The unnamed code was used with r2SCAN to calculate the volume per atom and c/a ratio of 17 elemental crystals. The table gives the results.

<table>
<tr><th>crystal</th><th>volume per atom (Å³)</th><th>c/a</th></tr>
<tr><td>Gd (hcp)</td><td>33.9</td><td>1.62</td></tr>
<tr><td>Y (hcp)</td><td>33.5</td><td>1.55</td></tr>
<tr><td>Tl (hcp)</td><td>30.1</td><td>1.59</td></tr>
<tr><td>Be (hcp)</td><td>7.9</td><td>1.57</td></tr>
<tr><td>Re (hcp)</td><td>14.7</td><td>1.62</td></tr>
<tr><td>Ru (hcp)</td><td>13.5</td><td>1.57</td></tr>
<tr><td>Ag (hcp)</td><td>17.3</td><td>1.64</td></tr>
<tr><td>Te (P3_121)</td><td>36.4</td><td>1.28</td></tr>
<tr><td>Os (hcp)</td><td>14.0</td><td>1.58</td></tr>
<tr><td>Hf (hcp)</td><td>22.4</td><td>1.58</td></tr>
<tr><td>Lu (hcp)</td><td>29.0</td><td>1.56</td></tr>
<tr><td>Sn (I4_1/amd)</td><td>27.6</td><td>0.54</td></tr>
<tr><td>S (P3_221)</td><td>26.1</td><td>0.56</td></tr>
<tr><td>La (P6_3/mmc)</td><td>37.3</td><td>3.18</td></tr>
<tr><td>Mg (hcp)</td><td>22.6</td><td>1.63</td></tr>
<tr><td>Sc (hcp)</td><td>24.9</td><td>1.56</td></tr>
<tr><td>Cd (hcp)</td><td>22.0</td><td>1.96</td></tr>
</table>

La has the largest c/a ratio in the table, at 3.18. Sn has the smallest, at 0.54. No clear trend links the c/a ratio to the volume per atom in these crystals.